We calculate the refractive index and band gap of 11 crystals that contain sulfur with r2SCAN, using the unnamed plane-wave code, and collect the values in the table below.

```
crystal,structure,long-wavelength refractive index,band gap (eV)
Mg2Cd2Te3S,Cm,2.416,1.661
SnSeS,I2_12_12_1,2.368,1.999
LiTaCu2S4,P-42m,2.141,2.066
Zn3CdSeS3,Cm,2.372,2.080
Ge3SnSe2S6,P1,2.354,2.416
AlAgS2,I-42d,2.294,2.506
AgCSN,R3m,1.833,2.582
NaInS2,Pna2_1,2.031,2.612
InPS4,I-4,2.262,2.866
Pb2SO5,C2/m,1.951,3.610
LiHS,Ama2,1.725,3.944
```

In general, the refractive index falls as the band gap rises, although not in every case. The tendency does not hold between Ge3SnSe2S6 and LiTaCu2S4: the band gap is 2.416 eV for Ge3SnSe2S6 and 2.066 eV for LiTaCu2S4, but the refractive index is 2.354 for Ge3SnSe2S6 and 2.141 for LiTaCu2S4, so Ge3SnSe2S6 has the higher refractive index. Of all entries, LiHS reaches the largest band gap (3.944 eV), while Mg2Cd2Te3S shows the smallest (1.661 eV).